The table lists the surface energy, mean nearest-neighbour distance and work function of 7 films with (11-20) faces, all calculated with PBEsol in VASP.

```
crystal	crystal structure	film	surface energy (J/m²)	mean nearest-neighbour distance (Å)	work function (eV)
WN2(11-20)	P6_3/mmc	4.4 Å	3.62	1.530	3.98
V2CO(11-20)	R-3m	7.3 Å	2.65	1.965	4.02
NbB2(11-20)	P6/mmm	10.8 Å	2.96	1.980	4.87
TaNbC2(11-20)	P-6m2	9.2 Å	2.47	2.083	4.16
CoPd(11-20)	WC type	8.0 Å	2.08	2.420	4.69
AgAu2(11-20)	P-3m1	7.2 Å	1.20	2.781	4.83
CdAg(11-20)	WC type	10.5 Å	0.89	2.842	4.25
```

The mean nearest-neighbour distance spans from WN2(11-20), at 1.530 Å, to CdAg(11-20), at 2.842 Å. Surface energy and mean nearest-neighbour distance roughly move against each other: where the surface energy is higher, the mean nearest-neighbour distance is mostly smaller. Compare NbB2(11-20) and V2CO(11-20). The surface energy of NbB2(11-20) is higher (2.96 J/m² against 2.65 J/m²), but its mean nearest-neighbour distance is larger (1.980 Å against 1.965 Å).